### Lattice parameter a, density and formation energy for crystals of space group C2/m that contain sulfur

The following 6 crystals of space group C2/m that contain sulfur are listed with their lattice parameter a, density and formation energy, as calculated in ABINIT 10.8.3 with PBE. Unlike the other values, the mean atomic mass is not computed. It is derived from the formula.

```
crystal    a (Å)  density (g/cm³)  formation energy (eV/atom)  mean atomic mass (u)
HfTiSn2S8  12.58             4.27                      -0.838                    60
Zr2PtSnS8  12.28             4.48                      -0.884                    63
Li2ScAsS4  12.37             3.01                      -1.182                    33
Li2ScSbS4  12.47             3.31                      -1.221                    39
Li2ScBiS4  12.52             4.09                      -1.252                    50
Li2YScS4   12.45             2.97                      -1.828                    34
```

For these crystals, lattice parameter a and mean atomic mass are not related in any evident way. Of the crystals listed, HfTiSn2S8 has the largest lattice parameter a and Zr2PtSnS8 the smallest. The series Li2ScAsS4 12.37 Å, Li2ScSbS4 12.47 Å, Li2ScBiS4 12.52 Å replaces one element by the next below it in its group. The lattice parameter a rises at each step. Not all of these crystals are known to be makeable. Calculations of this kind cannot show this, and some exist only on paper.